**Formation energy and density of crystals of space group P-43m from calculation**

The table below gives the formation energy and density for 12 crystals of space group P-43m. All values were obtained from PBE calculations carried out in VASP 6.6.1.

```
crystal	formation energy (eV/atom)	density (g/cm³)
GaCuSi	0.09	5.465
Cd4AgAu3Sb4	-0.08	9.117
Hf4Ni4Si3Ge	-0.78	9.399
Ca4MgGe4Pb3	-0.29	5.112
Cd4Ag3AuSb4	-0.02	8.102
BaNaGa3P4	-0.12	3.398
Mg3Cu3Bi4	0.13	6.643
Al3BP4	-0.42	2.440
Al3BN4	-1.13	3.269
Ti4Co4Sb3As	-0.68	7.293
Al3BAs4	-0.24	3.877
Cd4TeSe3	-0.57	5.389
```

We find no evident connection between the formation energy and the density for this set of crystals.